Table of minimum direct gap, electron affinity and ionisation energy: films that contain oxygen

The table lists minimum direct gap, electron affinity and ionisation energy for 16 films that contain oxygen, calculated with PBE in GPAW.

| crystal | crystal structure | film | minimum direct gap (eV) | electron affinity (eV) | ionisation energy (eV) |
|---|---|---|---|---|---|
| La2WO6(11-20) | R-3 | 12.8 Å | 3.039 | 2.77 | 5.807 |
| Cs2CuAgO2(010) | C2/m | 11.8 Å | 0.965 | 1.53 | 2.491 |
| Ag2SO4(001) | Fddd | 6.1 Å | 1.709 | 4.75 | 6.459 |
| GeO2(001) | – | 9 Å, O at the surface | 1.931 | 6.14 | 8.075 |
| YTaO4(100) | P2_1 | 5.2 Å | 3.089 | 3.73 | 6.710 |
| HfGeO4(010) | Cmmm | 10.0 Å | 0.781 | 6.24 | 6.947 |
| ZrTiO4(100) | P-42_1m | 9.5 Å | 2.941 | 4.49 | 7.434 |
| HfCdO3(001) | C2/m | 21.2 Å | 2.502 | 3.64 | 6.136 |
| ZrO2(010) | P2_1/c | 13.1 Å | 1.961 | 1.66 | 3.620 |
| SnO2(001) | Pbcn | 10.6 Å | 0.508 | 6.79 | 7.294 |
| Zn2CdO3(010) | Imm2 | 15.3 Å | 0.609 | 5.45 | 6.056 |
| AlBiO3(001) | C2/m | 13.5 Å | 1.706 | 3.44 | 5.068 |
| La2ScInO6(010) | P2_1/c | 8.6 Å | 2.719 | 2.84 | 5.429 |
| TiSnPb2O6(010) | Amm2 | 16.0 Å | 2.159 | 3.26 | 5.311 |
| Mg2ZnSnO4(001) | – | 9 Å, Sn at the surface | 2.413 | 2.71 | 4.565 |
| TiWO5(100) | Pmn2_1 | 9.5 Å | 1.546 | 5.39 | 6.564 |

A higher ionisation energy tends to go with a larger electron affinity. YTaO4(100) and Zn2CdO3(010) break the pattern. The ionisation energy of YTaO4(100) is higher (6.710 eV against 6.056 eV), but its electron affinity is smaller (3.73 eV against 5.45 eV).

ZrTiO4(100) and SnO2(001) have nearly the same ionisation energy (7.434 eV and 7.294 eV) but clearly different electron affinities (4.49 eV and 6.79 eV). The highest ionisation energy belongs to GeO2(001) (8.075 eV), the lowest to Cs2CuAgO2(010) (2.491 eV).